Values of mean nearest-neighbour distance, minimum direct gap and density in crystals of space group C2/m that contain nitrogen

The table covers 19 crystals of space group C2/m that contain nitrogen. Their mean nearest-neighbour distance, minimum direct gap and density were obtained from calculations with r2SCAN in VASP 6.6.1. Mean atomic masses are taken from the chemical formula, not calculated.

```
crystal	mean nearest-neighbour distance (Å)	minimum direct gap (eV)	density (g/cm³)	mean atomic mass (u)
LaCN	1.75	0.81	5.3	55.0
Sc5Al3N8	2.14	0.93	4.2	26.1
YIn4N5	2.31	0.97	7.9	61.8
HfMoN2O2	1.91	1.26	6.7	55.7
YCN	1.70	1.44	4.5	38.3
Y2Sc2GaN5	2.19	1.64	5.4	40.7
Zn3SiGe2N6	2.01	1.64	6.8	37.8
YSc2AlN4	2.20	1.65	4.7	32.7
ScGaIn2N4	2.22	1.71	7.2	50.0
YInN2	2.33	1.84	7.0	57.9
YAlIn2N4	2.22	1.86	6.9	50.2
Sr2SiCN4	1.70	1.97	3.1	33.9
Sc2AlIn2N5	2.18	2.04	6.1	41.7
YScAl2N4	2.11	2.11	4.7	30.5
Mg2HgC3N6	1.49	2.11	4.3	30.8
Ca2HgC3N6	1.54	2.14	3.8	33.4
YScIn2N4	2.31	2.41	6.8	52.4
InAlN2	2.13	2.51	6.7	42.5
ScAl5N6	2.00	3.77	4.1	22.0
```

- A higher mean atomic mass mostly goes with a higher density.
- LaCN and Zn3SiGe2N6 do not follow this: LaCN has the higher mean atomic mass (55.0 u against 37.8 u), but its density is lower (5.3 g/cm³ against 6.8 g/cm³).
- Volume per atom: 17.1 Å³ for LaCN, 9.2 Å³ for Zn3SiGe2N6. This difference is large enough that LaCN is less dense even though its atoms are heavier.
- Of all entries, the density is highest for YIn4N5, at 7.9 g/cm³, and lowest for Sr2SiCN4, at 3.1 g/cm³.
- The 7 crystals that contain indium have a mean density of 6.9 g/cm³. For the others, the mean is 4.8 g/cm³.

Not all of these crystals are necessarily accessible in practice. Some have so far only been computed.